This table holds the minimum direct gap, mean nearest-neighbour distance and electron affinity for 14 films that contain oxygen. None of it is measured: the numbers were computed with PBEsol, using the unnamed plane-wave code.

```
crystal	crystal structure	film	minimum direct gap (eV)	mean nearest-neighbour distance (Å)	electron affinity (eV)
KClO3(11-20)	R3m	17.1 Å	5.115	1.76	1.27
SrHfO3(001)	Pnma	8.6 Å	3.610	2.10	2.22
Na2Be2O3(001)	P2_1/c	4.9 Å	3.099	1.77	1.75
MgO(11-20)	P6_3/mmc	5.2 Å	3.025	1.98	2.35
ThSeO(100)	P4/nmm	4.0 Å	2.963	2.51	3.29
NbGaO4(001)	P2/c	9.9 Å	2.584	1.88	4.36
MgGeO3(10-11)	R-3	8.2 Å	2.406	1.86	3.50
NaAlO2(11-20)	R-3m	4.3 Å	2.309	1.95	2.41
Li3SbO4(100)	I4/mmm	8.3 Å	2.278	1.98	3.93
ZnGeO3(11-20)	R-3	10.0 Å	1.879	1.87	5.45
SnO2(0001)	P3_221	14.6 Å	1.590	1.95	5.81
SrBi2O6(11-20)	P-31m	11.1 Å	0.874	2.12	6.10
ZnCd2HgO4(11-20)	P3m1	8.7 Å	0.621	2.04	5.12
La5Bi5Se2O18(001)	–	10 Å, Se at the surface	0.160	2.18	5.51
```

The electron affinity and the minimum direct gap mostly move in opposite directions here, with a few crystals out of step. An exception to watch for is NbGaO4(001). Its electron affinity of 4.36 eV is above the 2.41 eV of NaAlO2(11-20), and still its minimum direct gap (2.584 eV) is larger than that of NaAlO2(11-20) (2.309 eV). The electron affinity ranges from 1.27 eV for KClO3(11-20) up to 6.10 eV for SrBi2O6(11-20).